**Computed band gaps of crystals of two elements**

Let's look at 8 crystals of two elements. We use GPAW with TASK to calculate their band gaps, and the table sums them up. Before these calculations, we relax the crystal structures with a different method, PBE. The mean atomic mass in the table doesn't come from the calculations. We get it straight from the formula.

```
crystal	structure	mean atomic mass (u)	band gap (eV)
CaS	P6_3/mmc	36.1	4.23
CaF2	fluorite	26.0	10.25
SiO2	I4_1/amd	20.0	8.25
LiF	rock salt	13.0	12.65
ZrO2	P2_1/c	41.1	4.86
TiO2	P4_2/mnm	26.6	2.53
SnO2	P4_2/nmc	50.2	2.08
ZrO2	P4_2/nmc	41.1	5.17
```

Of all these crystals, SnO2 shows the smallest band gap at 2.08 eV, while LiF reaches 12.65 eV, the largest band gap here. The table shows a clear tendency. Crystals whose band gap is larger mostly have a mean atomic mass that is lower.

One exception shows up with ZrO2 (P4_2/nmc) and TiO2: ZrO2 (P4_2/nmc) has the larger band gap (5.17 eV against 2.53 eV), and still its mean atomic mass is higher, 41.1 u against 26.6 u. The 5 crystals that contain oxygen have a mean band gap of 4.58 eV, and the others have one of 9.04 eV.